**A table of crystals that contain sulfur and their maximum zone-centre phonon frequency without LO shift, minimum optical phonon frequency and effective hole mass**

Here are 9 crystals that contain sulfur with their maximum zone-centre phonon frequency without LO shift, minimum optical phonon frequency and effective hole mass. None of these numbers were measured. They come from PBEsol calculations run in VASP 6.6.1. The mean atomic mass is bookkeeping. It follows from the formula of each crystal.

| crystal | structure | max. phonon at Γ, no LO shift (cm⁻¹) | mean atomic mass (u) | min. optical phonon at Γ (cm⁻¹) | hole mass (mₑ) |
|---|---|---|---|---|---|
| CoAsS | P2_13 | 392 | 55 | 159 | 0.472 |
| Zn2BeSeS2 | Imm2 | 544 | 47 | 83 | 0.388 |
| Sc2GaInS6 | R3 | 342 | 47 | 78 | 0.516 |
| CsYS2 | R-3m | 268 | 71 | 64 | 0.549 |
| ZnCdSeS | Pmm2 | 270 | 72 | 60 | 0.232 |
| ScTlSeS | R3m | 291 | 90 | 51 | 0.253 |
| Zn4CdSe2S3 | R3m | 336 | 63 | 36 | 0.325 |
| ZnCS3 | R-3c | 913 | 35 | -56 | 0.740 |
| BaAuSF | P4/nmm | 280 | 96 | -113 | 0.621 |

Sort the crystals by mean atomic mass, and the maximum zone-centre phonon frequency without LO shift mostly falls as you go. ScTlSeS and CsYS2 go against the trend. The mean atomic mass is 90 u for ScTlSeS and 71 u for CsYS2. But the maximum zone-centre phonon frequency without LO shift is 291 cm⁻¹ for ScTlSeS and 268 cm⁻¹ for CsYS2, so it is higher for ScTlSeS. At the top for maximum zone-centre phonon frequency without LO shift stands ZnCS3, with 913 cm⁻¹. At the bottom stands CsYS2, with 268 cm⁻¹. Split the table in two. The 4 crystals that contain zinc average 516 cm⁻¹ in maximum zone-centre phonon frequency without LO shift, the rest 315 cm⁻¹. Look for negative numbers among the phonon frequencies. Each one stands for an imaginary frequency. Its presence means this form of the crystal is not stable.